Calculated mean nearest-neighbour distance and band gap for crystals that contain nitrogen

The table below lists the mean nearest-neighbour distance and band gap of 12 crystals that contain nitrogen, calculated with LDA in GPAW 26.7.0. Keep in mind that the mean atomic mass comes straight from the formula, not from the calculations.

```
crystal     structure  mean atomic mass (u)  mean nearest-neighbour distance (Å)  band gap (eV)
HfMoN2         P4/mmm                  75.6                               2.1794          0.000
ScN          P6_3/mmc                  29.5                               2.1088          0.249
TaV2N3            R32                  54.1                               2.0730          0.000
Hf2N2O         I4/mmm                  80.2                               2.0035          1.776
ZrNbN2           P3m1                  53.0                               2.0110          0.000
BC2N           P222_1                  12.2                               1.5352          2.101
Sr3CaZn2N4       Amm2                  49.0                               2.0559          0.848
B3PN2             R32                  15.2                               1.5202          1.556
MgSiN2           P3m1                  20.1                               1.7740          1.825
Sr2ZnN2        I4/mmm                  53.7                               2.0737          0.821
HfTiCN         P4/mmm                  63.1                               2.1859          0.000
NbN         NiAs type                  53.5                               2.1738          0.000
```

Looking at the mean nearest-neighbour distance, B3PN2 is at the low end of the table with 1.5202 Å and HfTiCN at the high end with 2.1859 Å. As a rule, the band gap goes down as the mean nearest-neighbour distance goes up, though not in every case. ScN and ZrNbN2 go against this: ScN has a mean nearest-neighbour distance of 2.1088 Å and ZrNbN2 one of 2.0110 Å, but the band gap is 0.249 eV for ScN and 0.000 eV for ZrNbN2, so that of ScN is larger. With a mean nearest-neighbour distance of 2.0035 Å, Hf2N2O is very close to ZrNbN2 at 2.0110 Å. In band gap, however, the two are well apart, at 1.776 eV and 0.000 eV.